Scope: 7 crystals of two elements. Quantities: mean nearest-neighbour distance and product of resistivity and mean free path. Method: PBE+D3(BJ), run in VASP. The column for mean atomic mass follows directly from each formula and involves no calculation of the crystal.

\begin{tabular}{lrrrr}
\hline
crystal & structure & mean nearest-neighbour distance (Å) & resistivity × mean free path (×10⁻¹⁶ Ω m²) & mean atomic mass (u) \\
\hline
Al2Au & antifluorite & 2.5938 & 10.11 & 84 \\
TaSe2 & R3m & 2.5934 & 17.10 & 113 \\
NbO2 & R3m & 2.0753 & 11.36 & 42 \\
NiTe2 & CdI2 type & 2.5757 & 12.24 & 105 \\
MgAg & CsCl type & 2.8300 & 9.02 & 66 \\
TaO2 & R-3m & 2.0798 & 9.59 & 71 \\
IrTe2 & CdI2 type & 2.6572 & 12.34 & 149 \\
\hline
\end{tabular}

As a rule, the product of resistivity and mean free path is larger for the crystals whose mean atomic mass is higher. One exception is TaO2 against NbO2: TaO2 has the higher mean atomic mass (71 u against 42 u), yet its product of resistivity and mean free path is smaller (9.59 ×10⁻¹⁶ Ω m² against 11.36 ×10⁻¹⁶ Ω m²). The extremes of product of resistivity and mean free path are 17.10 ×10⁻¹⁶ Ω m² for TaSe2 and 9.02 ×10⁻¹⁶ Ω m² for MgAg.